Calculated minimum direct gaps of crystals that contain tin

For 6 crystals that contain tin, the minimum direct gaps come from calculations with vdW-DF in SIESTA. The table collects them. Before these calculations, the structures had been relaxed with r2SCAN. The mean atomic mass column is not computed. It is fixed by the chemical formula.

```
crystal     structure  mean atomic mass (u)  minimum direct gap (eV)
Sn2SeS3          Imm2                    69                     0.81
Cs2SnI5Br        I4mm                   122                     0.23
CsLaSn2O6      P4/mmm                    61                     1.23
MgAg2SnSe4      I-42m                    84                     0.17
GeSnO4           Cmmm                    43                     0.95
Ba3HfSn2O9     P4/mmm                    65                     1.77
```

Ba3HfSn2O9 has the largest minimum direct gap in the table, 1.77 eV. MgAg2SnSe4 has the smallest, 0.17 eV. In general, a higher mean atomic mass goes with a smaller minimum direct gap. Ba3HfSn2O9 and GeSnO4 go against this. Ba3HfSn2O9 has a higher mean atomic mass (65 u against 43 u), yet its minimum direct gap is larger (1.77 eV against 0.95 eV). The 3 crystals that contain oxygen have a mean minimum direct gap of 1.32 eV. The others have a mean of 0.40 eV.